**Table of change in volume per atom, substitution energy and distance to the site's neighbours for point defects in crystals that contain titanium**

Below are the change in volume per atom, substitution energy and distance to the site's neighbours of 7 point defects in crystals that contain titanium, all calculated with r2SCAN+rVV10 in the unnamed plane-wave code.

| crystal | crystal structure | defect | change in volume (%) | substitution energy (eV) | mean distance to neighbours (Å) |
|---|---|---|---|---|---|
| PbTiO3 | P4mm | C-doped, cell of 30 atoms | 1.35 | 8.1 | 2.04 |
| Li2TiF6 | P4_2/mnm | Bi-doped, cell of 36 atoms | 4.40 | 8.2 | 2.12 |
| Sr3Ti2O7 | I4/mmm | S-doped, cell of 48 atoms | 2.66 | 4.2 | 2.32 |
| Ti2Al2Cu2PtIr | P-4m2 | Pb-doped, cell of 32 atoms | 2.13 | 2.2 | 2.79 |
| SrTiO3 | I4/mcm | K-doped, cell of 40 atoms | 0.24 | 4.8 | 2.81 |
| TiAg | P4/nmm | Cu-doped, cell of 32 atoms | -0.95 | 0.2 | 2.85 |
| Ba3HfTi2O9 | Pmm2 | Pb-doped, cell of 30 atoms | -0.34 | 4.5 | 2.91 |

Where the change in volume per atom is larger, the distance to the site's neighbours tends to be smaller. S-doped Sr3Ti2O7 doesn't follow this. Its change in volume per atom is larger than that of C-doped PbTiO3 (2.66 % against 1.35 %), yet its distance to the site's neighbours, 2.32 Å, is larger than the 2.04 Å of C-doped PbTiO3. The defects are neutral, and their energies are for atoms exchanged with the pure elements.